# Results for density and mean nearest-neighbour distance of crystals of three elements

The following table gives the calculated density and mean nearest-neighbour distance of 8 crystals of three elements. The calculations were carried out with PBEsol in CP2K 2026.2. It should be borne in mind that the mean atomic mass is determined by the chemical formula alone and was not calculated.

| crystal | density (g/cm³) | mean atomic mass (u) | mean nearest-neighbour distance (Å) |
|---|---|---|---|
| In6SbAs5 (Cm) | 5.475 | 98.77 | 2.67 |
| BaWO4 (I4_1/a) | 6.312 | 64.19 | 1.95 |
| Ca2AuP (Cmcm) | 4.929 | 77.03 | 2.82 |
| BaAg2As2 (I4/mmm) | 7.219 | 100.58 | 2.84 |
| MgZn2S3 (I-4m2) | 3.410 | 41.87 | 2.35 |
| HfSnS4 (Imma) | 5.126 | 70.91 | 2.55 |
| CsTlF3 (cubic perovskite) | 6.219 | 78.86 | 2.56 |
| LiGaO2 (P4_12_12) | 3.952 | 27.17 | 1.87 |

In general, a higher mean atomic mass is accompanied by a larger mean nearest-neighbour distance, although the relation is not strict. Comparison of In6SbAs5 with Ca2AuP shows a departure from this pattern. The mean atomic mass of In6SbAs5 is higher (98.77 u compared with 77.03 u), whereas its mean nearest-neighbour distance is smaller (2.67 Å compared with 2.82 Å). Among the crystals listed, BaAg2As2 has the largest mean nearest-neighbour distance, at 2.84 Å, whereas the smallest mean nearest-neighbour distance, 1.87 Å, belongs to LiGaO2.